The table collects calculated minimum direct gap and electron affinity for 7 sheets that contain sulfur. The method was optB88-vdW, and the program SIESTA 5.4.2. All structures had first been relaxed with PBE+D3(BJ), and the calculations were then done on them.

| crystal | form | minimum direct gap (eV) | electron affinity (eV) |
|---|---|---|---|
| ZrSnS4 | single layer | 0.8 | 6.4 |
| Zr3HfS8 | 2 layers | 1.0 | 5.4 |
| SnP2S6 | 2 layers | 1.2 | 5.0 |
| WMo2S6 | single layer | 1.7 | 4.4 |
| SnS2 | single layer | 1.8 | 5.4 |
| Ga2SeS | 2 layers | 1.9 | 3.9 |
| GaS | 3 layers | 2.0 | 4.0 |

As a rule, though not always, the crystals whose electron affinity is larger are those whose minimum direct gap is smaller. Not every pair fits, however. For SnS2 and SnP2S6 the electron affinity is 5.4 eV and 5.0 eV, and the minimum direct gap is 1.8 eV and 1.2 eV, so the larger electron affinity here goes with the larger minimum direct gap. Among the crystals listed, 3 contain tin. Their electron affinity averages 5.6 eV, compared with 4.4 eV for the others. Of all the crystals listed, ZrSnS4 has the largest electron affinity (6.4 eV) and Ga2SeS the smallest (3.9 eV).